**Crystals that contain molybdenum: density of states near the Fermi level, formation energy, density and mean nearest-neighbour distance**

We use GPAW 26.7.0 with PBEsol to calculate the density of states near the Fermi level, formation energy, density and mean nearest-neighbour distance of 7 crystals that contain molybdenum. The table shows the results.

<table>
<tr><th>crystal</th><th>structure</th><th>DOS within 0.2 eV of the Fermi level (states/eV per atom)</th><th>formation energy (eV/atom)</th><th>density (g/cm³)</th><th>mean nearest-neighbour distance (Å)</th></tr>
<tr><td>WMo2Si5Ge</td><td>Cm</td><td>0.1</td><td>-0.477</td><td>7.991</td><td>2.598</td></tr>
<tr><td>TaMo3CN</td><td>Cm</td><td>0.6</td><td>-0.352</td><td>11.099</td><td>2.099</td></tr>
<tr><td>Zr2TiMoSi4</td><td>Pm</td><td>0.6</td><td>-0.752</td><td>5.787</td><td>2.519</td></tr>
<tr><td>ZrMoCN</td><td>P-3m1</td><td>0.6</td><td>-0.531</td><td>7.835</td><td>2.217</td></tr>
<tr><td>ZrMoSe5</td><td>I4mm</td><td>0.6</td><td>-0.236</td><td>3.450</td><td>2.397</td></tr>
<tr><td>Ta2WMo</td><td>Immm</td><td>0.7</td><td>-0.083</td><td>16.209</td><td>2.746</td></tr>
<tr><td>Ni2RhMo</td><td>P3m1</td><td>1.3</td><td>0.046</td><td>10.376</td><td>2.522</td></tr>
</table>

- Ni2RhMo has the highest formation energy in the table (0.046 eV/atom), and Zr2TiMoSi4 has the lowest formation energy (-0.752 eV/atom).
- As a rule, the table shows a higher formation energy for crystals whose density of states near the Fermi level is higher.
- Zr2TiMoSi4 does not follow this trend. Its density of states near the Fermi level is higher than that of WMo2Si5Ge (0.6 states/eV per atom against 0.1 states/eV per atom), but its formation energy is lower (-0.752 eV/atom against -0.477 eV/atom).
- For the formation energy, we find a mean of -0.506 eV/atom among the 3 crystals that contain zirconium and a mean of -0.216 eV/atom among the others.